The effective electron mass and band gap in this table belong to 7 crystals that contain gallium and result from calculations with RPBE in PySCF. You start from structures that were already relaxed with PBE. The column with the mean atomic mass follows from the formula and does not depend on the calculations.

```json
[
  {"crystal": "ScAl3Ga2N6", "structure": "P3m1", "electron mass (mₑ)": 1.0, "mean atomic mass (u)": 29.12, "band gap (eV)": 2.884},
  {"crystal": "ScAlGa2O6", "structure": "R3", "electron mass (mₑ)": 0.4, "mean atomic mass (u)": 30.74, "band gap (eV)": 3.777},
  {"crystal": "YAl3Ga2N6", "structure": "P3m1", "electron mass (mₑ)": 0.3, "mean atomic mass (u)": 32.78, "band gap (eV)": 2.401},
  {"crystal": "Al3Ga2InN6", "structure": "P3m1", "electron mass (mₑ)": 0.2, "mean atomic mass (u)": 34.94, "band gap (eV)": 1.356},
  {"crystal": "YScGaN3", "structure": "P3m1", "electron mass (mₑ)": 0.4, "mean atomic mass (u)": 40.93, "band gap (eV)": 0.907},
  {"crystal": "GaP", "structure": "wurtzite", "electron mass (mₑ)": 0.2, "mean atomic mass (u)": 50.35, "band gap (eV)": 1.366},
  {"crystal": "Al6GaInB4As12", "structure": "P1", "electron mass (mₑ)": 0.1, "mean atomic mass (u)": 53.70, "band gap (eV)": 0.497}
]
```

The mean atomic mass and the effective electron mass mostly move in opposite directions: where the mean atomic mass is higher, the effective electron mass is usually smaller. YScGaN3 does not fit this tendency: its mean atomic mass is higher than that of YAl3Ga2N6 (40.93 u against 32.78 u), yet its effective electron mass is larger, 0.4 mₑ against 0.3 mₑ. The effective electron mass is largest for ScAl3Ga2N6, at 1.0 mₑ, and smallest for Al6GaInB4As12, at 0.1 mₑ. Averaged over the 3 crystals that contain scandium, the effective electron mass comes to 0.6 mₑ. The other crystals give a mean of 0.2 mₑ.